## Calculated electron affinity, mean nearest-neighbour distance and ionisation energy of films that contain titanium

The table below contains 9 films that contain titanium, together with their electron affinity, mean nearest-neighbour distance and ionisation energy as calculated in Quantum ESPRESSO with LDA.

\begin{tabular}{lrrrrr}
\hline
crystal & crystal structure & film & electron affinity (eV) & mean nearest-neighbour distance (Å) & ionisation energy (eV) \\
\hline
Sc2TiSiO7(010) & Cm & 8.6 Å & 2.8 & 1.758 & 6.68 \\
TiSiO4(010) & Cmmm & 9.4 Å & 7.1 & 1.804 & 7.65 \\
TiO2(100) & C2/m & 5.8 Å & 4.9 & 1.825 & 8.28 \\
ZrTiO4(010) & Pc & 4.9 Å & 4.7 & 1.886 & 8.00 \\
HfTiO4(010) & Pc & 14.7 Å & 5.0 & 1.905 & 7.64 \\
Hf3Ti2O10(100) & – & 9 Å, Ti at the surface & 4.6 & 1.964 & 6.13 \\
SrTiO3(100) & I4/mcm & 10.9 Å & 4.1 & 1.970 & 6.64 \\
Sr2HfTiO6(100) & I4/m & 11.1 Å & 3.5 & 2.026 & 6.56 \\
TiClF(11-20) & P6\_3/mmc & 8.1 Å & 4.3 & 2.130 & 4.33 \\
\hline
\end{tabular}

The mean nearest-neighbour distance is largest for TiClF(11-20), at 2.130 Å, and smallest for Sc2TiSiO7(010), at 1.758 Å. In most cases, the crystals with a higher ionisation energy are those with a smaller mean nearest-neighbour distance. The tendency does not hold for every pair. For ZrTiO4(010), the ionisation energy is higher than for Sc2TiSiO7(010) (8.00 eV and 6.68 eV), but the mean nearest-neighbour distance is larger (1.886 Å and 1.758 Å).